The table lists the gap between filled and empty levels and outward shift of the neighbours of 9 point defects in crystals that contain molybdenum, calculated with rev-vdW-DF2 in VASP.

```
crystal      crystal structure                                            defect  gap between filled and empty levels (eV)  mean outward shift of neighbours (Å)
WMoTe2Se2                 P3m1                Se-on-W antisite, cell of 24 atoms                                      0.00                                  0.20
WMoTe4                    Pmma                       W vacancy, cell of 23 atoms                                      0.00                                 −0.07
MoAsI                   P6_3mc                I-on-Mo antisite, cell of 24 atoms                                      0.00                                  0.30
WMo3Te8                   Pmm2        Mo vacancy (site 1 of 3), cell of 23 atoms                                      0.00                                 −0.07
W3MoSe5S3                 P3m1         S vacancy (site 2 of 3), cell of 35 atoms                                      0.05                                 −0.02
Mo4TeSe5S2                P3m1  S-on-Se antisite (site 2 of 5), cell of 36 atoms                                      0.12                                 −0.04
Mo4Te5Se3                   Pm        Se vacancy (site 2 of 3), cell of 23 atoms                                      0.17                                 −0.06
TaReMo2S8                 Pmm2         S vacancy (site 2 of 4), cell of 23 atoms                                      0.46                                 −0.03
W2Mo2Te5Se3               P3m1  W-on-Mo antisite (site 1 of 2), cell of 36 atoms                                      0.58                                  0.00
```

The outward shift of the neighbours shows no systematic dependence on the gap between filled and empty levels among these crystals.